For 8 crystals that contain indium I calculated the band gap and density with r2SCAN+D3(BJ), using the unnamed plane-wave code, and collected the results below. The mean atomic mass is simply taken from each formula and isn't part of the calculated results.

```
crystal,mean atomic mass (u),band gap (eV),density (g/cm³)
In2CS (P3m1),68.43,0.00,5.496
In7As6P (R3),91.73,0.29,5.504
GaInTeSe (P-6m2),97.78,0.73,5.399
GaInAsP (R3m),72.61,0.83,5.042
ScInSe3 (P3m1),79.34,1.36,4.756
AlInP2 (Ima2),50.94,1.81,3.725
In2Ge2O7 (C2/m),44.26,2.81,5.707
Al3GaIn4O12 (R3),40.10,3.07,6.472
```

- There is a rough inverse trend. A higher mean atomic mass usually comes with a smaller band gap.
- This does not hold for GaInTeSe and In2CS, though: the mean atomic mass of GaInTeSe is higher (97.78 u compared with 68.43 u), yet its band gap is larger than that of In2CS (0.73 eV compared with 0.00 eV).
- The largest band gap belongs to Al3GaIn4O12 (3.07 eV), the smallest to In2CS (0.00 eV).